### On the minimum direct gaps of crystals that contain gallium

We calculated the minimum direct gaps of 8 crystals that contain gallium with HSE06, running VASP, and the values are set out in the table below. Relaxation of the crystal structures had been carried out earlier, with r2SCAN. Unlike the other columns, the mean atomic mass was not calculated but taken from the chemical formula.

```json
[
  {"crystal": "Y2GaInS6 (P-6m2)", "minimum direct gap (eV)": 1.320, "mean atomic mass (u)": 55.47},
  {"crystal": "Ga3In2P5 (R3m)", "minimum direct gap (eV)": 1.683, "mean atomic mass (u)": 59.37},
  {"crystal": "ScGaO3 (P6_3/mmc)", "minimum direct gap (eV)": 4.832, "mean atomic mass (u)": 32.54},
  {"crystal": "Al3GaOs2 (C2)", "minimum direct gap (eV)": 1.571, "mean atomic mass (u)": 88.52},
  {"crystal": "Al2GaInSb4 (R3m)", "minimum direct gap (eV)": 0.808, "mean atomic mass (u)": 90.69},
  {"crystal": "ScAlGa2O6 (P-6m2)", "minimum direct gap (eV)": 4.354, "mean atomic mass (u)": 30.74},
  {"crystal": "GaInBN3 (Imm2)", "minimum direct gap (eV)": 2.277, "mean atomic mass (u)": 39.56},
  {"crystal": "AlGa2In2As5 (R3m)", "minimum direct gap (eV)": 0.741, "mean atomic mass (u)": 77.07}
]
```

The largest minimum direct gap in the table was that of ScGaO3, 4.832 eV, and the smallest was that of AlGa2In2As5, 0.741 eV. In most cases, a crystal with a higher mean atomic mass than another had a smaller minimum direct gap. An exception was found in Ga3In2P5 and Y2GaInS6. Although the mean atomic mass was higher for Ga3In2P5 (59.37 u) than for Y2GaInS6 (55.47 u), the minimum direct gap of Ga3In2P5 was larger: 1.683 eV against 1.320 eV. Averaged over the 5 crystals that contain indium, the minimum direct gap came to 1.366 eV, against 3.586 eV for the remaining crystals.